The maximum zone-centre phonon frequency without LO shift and lattice parameter c given below for 15 crystals of space group R-3 were obtained from r2SCAN+rVV10 calculations performed with the unnamed plane-wave code.

| crystal | max. phonon at Γ, no LO shift (cm⁻¹) | c (Å) |
|---|---|---|
| MgSiO3 | 802.1 | 13.5212 |
| Li2NbBiO6 | 779.0 | 14.2256 |
| La2MnCdO6 | 686.0 | 13.3528 |
| La2HfPbO6 | 668.3 | 14.5372 |
| GaInO3 | 667.1 | 14.0602 |
| La2TiPbO6 | 661.3 | 13.8660 |
| La2ZrPbO6 | 654.6 | 14.6470 |
| ScInO3 | 638.3 | 14.3485 |
| CrCl3 | 376.3 | 17.2357 |
| ScCl3 | 358.4 | 17.5791 |
| Li2ReCl6 | 353.0 | 17.0194 |
| Ag2ReCl6 | 349.7 | 16.6189 |
| Cu2ReCl6 | 344.0 | 17.2073 |
| CrBr3 | 305.2 | 18.3225 |
| CrI3 | 253.4 | 19.9117 |

The maximum zone-centre phonon frequency without LO shift ranges from 253.4 cm⁻¹ for CrI3 to 802.1 cm⁻¹ for MgSiO3. The maximum zone-centre phonon frequency without LO shift and the lattice parameter c are inversely correlated in this set: a higher maximum zone-centre phonon frequency without LO shift is mostly accompanied by a smaller lattice parameter c. CrCl3 and Ag2ReCl6 depart from this trend: CrCl3 has the higher maximum zone-centre phonon frequency without LO shift (376.3 cm⁻¹ against 349.7 cm⁻¹), yet its lattice parameter c is larger (17.2357 Å against 16.6189 Å). Replacing one element by the one below it in the same group does not shift the maximum zone-centre phonon frequency without LO shift in a single direction: La2TiPbO6 661.3 cm⁻¹, La2ZrPbO6 654.6 cm⁻¹, La2HfPbO6 668.3 cm⁻¹. Averaged over the 8 crystals that contain oxygen, the maximum zone-centre phonon frequency without LO shift is 694.6 cm⁻¹. For the other crystals the average is 334.3 cm⁻¹.